Calculations with rev-vdW-DF2 in VASP have given us the band gap, density and mean nearest-neighbour distance of 11 crystals of space group R3m that contain fluorine, which are set out in the table below. The column for mean atomic mass is derived from the formulas alone and required no calculation.

```
crystal   mean atomic mass (u)  band gap (eV)  density (g/cm³)  mean nearest-neighbour distance (Å)
TlSbPF                   94.03            0.0              6.6                               2.6180
Co2PF                    41.96            0.0              5.8                               2.0693
ScAuH2F2                 46.99            0.0              5.7                               1.9317
Co2NF                    37.72            0.0              5.7                               1.8642
NiBrF                    52.53            0.4              5.2                               2.2613
MoH3F3                   22.28            2.3              4.4                               1.8083
Ga2PF                    47.35            0.9              4.3                               2.3059
ScInH2F2                 33.30            0.8              3.5                               2.0399
ScCuH2F2                 24.75            0.0              3.3                               1.9201
NaScH2F2                 17.99            3.2              2.5                               2.1046
KScH2F2                  20.68            3.4              2.5                               2.1475
```

If we group together the 6 crystals that contain hydrogen, their mean band gap comes to 1.6 eV, while the other crystals average 0.3 eV. The table suggests that a higher density goes, more often than not, with a smaller band gap.

The comparison between NiBrF and ScCuH2F2 runs the other way. Although the density of NiBrF is higher, at 5.2 g/cm³ against 3.3 g/cm³, its band gap is larger, at 0.4 eV against 0.0 eV. A further exception appears in the comparison of MoH3F3 with ScInH2F2, where the higher density belongs to MoH3F3 (4.4 g/cm³ as opposed to 3.5 g/cm³) even though the band gap of MoH3F3, 2.3 eV, is larger than that of ScInH2F2, 0.8 eV.